Below you will find 10 crystals of space group Pmm2 that contain tellurium. Their longitudinal speed of sound, lattice parameter a, Poisson's ratio and minimum optical phonon frequency were calculated with PET-MAD-S 1.6, and UPET was the program used.

```
crystal,longitudinal speed of sound (km/s),a (Å),Poisson's ratio,min. optical phonon at Γ (cm⁻¹)
Hg4TeSe3,2.8,4.4523,0.37,20.3
MgCdHg2Te4,2.9,4.6371,0.37,18.1
CdHg3Te3S,2.9,4.5297,0.36,21.1
Mg2Cd4Te5Se,3.3,4.5610,0.36,24.2
Mg3CdTe3S,3.9,4.4267,0.34,36.8
Be2Cd4Te5Se,3.6,4.3107,0.31,28.4
Mg3Zn5Te8,3.7,4.3929,0.31,25.9
Zn3CdTe3S,3.8,4.2463,0.30,41.0
Zn4TeSe2S,4.4,4.0363,0.29,60.4
MgPbTeSe,3.1,4.4070,0.27,52.8
```

As a general pattern, the Poisson's ratio tends to be lower where the minimum optical phonon frequency is higher. Some crystals may not follow it. Looking closely, Mg3CdTe3S and Mg3Zn5Te8 do not fit the pattern. The minimum optical phonon frequency is 36.8 cm⁻¹ for Mg3CdTe3S and 25.9 cm⁻¹ for Mg3Zn5Te8, while the Poisson's ratio is 0.34 for Mg3CdTe3S and 0.31 for Mg3Zn5Te8, so the Poisson's ratio of Mg3CdTe3S is higher.

The highest minimum optical phonon frequency belongs to Zn4TeSe2S, at 60.4 cm⁻¹. At the other end sits MgCdHg2Te4, whose minimum optical phonon frequency of 18.1 cm⁻¹ is the lowest in the table. The 3 crystals that contain mercury have a mean minimum optical phonon frequency of 19.8 cm⁻¹. For the others, the mean is 38.5 cm⁻¹.